The table below lists the distance to the site's neighbours and change in volume per atom of 10 point defects in crystals that contain bromine, calculated with PET-OMat-S+D3(BJ) in UPET 0.3.1.

<table>
<tr><th>crystal</th><th>crystal structure</th><th>defect</th><th>mean distance to neighbours (Å)</th><th>change in volume (%)</th></tr>
<tr><td>MgCdI2Br2</td><td>Pmm2</td><td>Te-doped, cell of 24 atoms</td><td>2.745</td><td>-1.01</td></tr>
<tr><td>Na2BrF</td><td>P4/mmm</td><td>O-doped, cell of 32 atoms</td><td>2.361</td><td>-4.21</td></tr>
<tr><td>AuBr</td><td>P4_2/ncm</td><td>Pb-doped, −1.6% biaxial strain in the (001) plane, cell of 32 atoms</td><td>2.949</td><td>2.10</td></tr>
<tr><td>BeBr2</td><td>Ibam</td><td>Cl-doped, cell of 30 atoms</td><td>2.028</td><td>-0.67</td></tr>
<tr><td>NbBr4</td><td>C2/m</td><td>12.5% Te</td><td>2.688</td><td>0.63</td></tr>
<tr><td>RbBr</td><td>P4/mmm</td><td>12.5% Se, +1% biaxial strain in the (001) plane</td><td>3.532</td><td>0.98</td></tr>
<tr><td>Mg2IBr3</td><td>P3m1</td><td>25% S</td><td>2.463</td><td>-2.45</td></tr>
<tr><td>InBrO</td><td>Pmmn</td><td>12.5% S</td><td>2.501</td><td>-1.57</td></tr>
<tr><td>La2Br3Cl3</td><td>Pm</td><td>8.33% Se</td><td>3.360</td><td>0.97</td></tr>
<tr><td>Al2Se2BrCl</td><td>Pmm2</td><td>12.5% Sb, −1.2% biaxial strain in the (001) plane</td><td>2.689</td><td>1.87</td></tr>
</table>

Crystals with a larger change in volume per atom tend to have a larger distance to the site's neighbours as well, although the trend is not perfect. Pb-doped AuBr and RbBr with 12.5% Se go against this tendency. The change in volume per atom is larger for Pb-doped AuBr (2.10 %) than for RbBr with 12.5% Se (0.98 %), whereas the distance to the site's neighbours of Pb-doped AuBr, 2.949 Å, is smaller than that of RbBr with 12.5% Se, 3.532 Å. The change in volume per atom ranges from -4.21 % for O-doped Na2BrF to 2.10 % for Pb-doped AuBr.